## Films that contain indium: calculated band gap and ionisation energy

The following table gives band gap and ionisation energy for 11 films that contain indium. The values were obtained with revPBE, as implemented in SIESTA 5.4.2. Structural relaxation was done separately, with PBEsol, before these calculations.

```
crystal             crystal structure    film  band gap (eV)  ionisation energy (eV)
InHO2(100)                     Pmn2_1   6.6 Å          1.877                    6.50
ScInN2(110)                    P4/mmm   4.6 Å          0.188                    3.55
In2AsN(11-20)                    P3m1   5.8 Å          0.472                    4.70
AgInTe2(11-20)                    R3m   4.4 Å          0.821                    4.44
InAs(110)                 zinc blende   4.3 Å          1.691                    4.94
In5Bi2P3(100)                   I-4m2   4.4 Å          0.786                    4.11
InSb(110)                 zinc blende  11.5 Å          0.751                    4.32
ScAlInN3(11-20)                  P3m1   9.4 Å          0.446                    3.86
InCuO2(11-20)                    R-3m   5.0 Å          0.425                    4.29
AlGaInAs3(010)                     Cm   4.1 Å          1.791                    5.14
Al2GaIn3As3P3(010)                 Cm   6.1 Å          0.517                    5.05
```

Of the crystals listed, InHO2(100) has the highest ionisation energy (6.50 eV) and ScInN2(110) the lowest (3.55 eV). The band gap and the ionisation energy tend to rise together: a larger band gap usually comes with a higher ionisation energy. AgInTe2(11-20) and Al2GaIn3As3P3(010) run against this tendency. The band gap is 0.821 eV for AgInTe2(11-20) and 0.517 eV for Al2GaIn3As3P3(010), but the ionisation energy of AgInTe2(11-20), 4.44 eV, is lower than that of Al2GaIn3As3P3(010), 5.05 eV. A mean ionisation energy of 4.04 eV is found for the 3 crystals that contain nitrogen, against 4.85 eV for the remaining ones.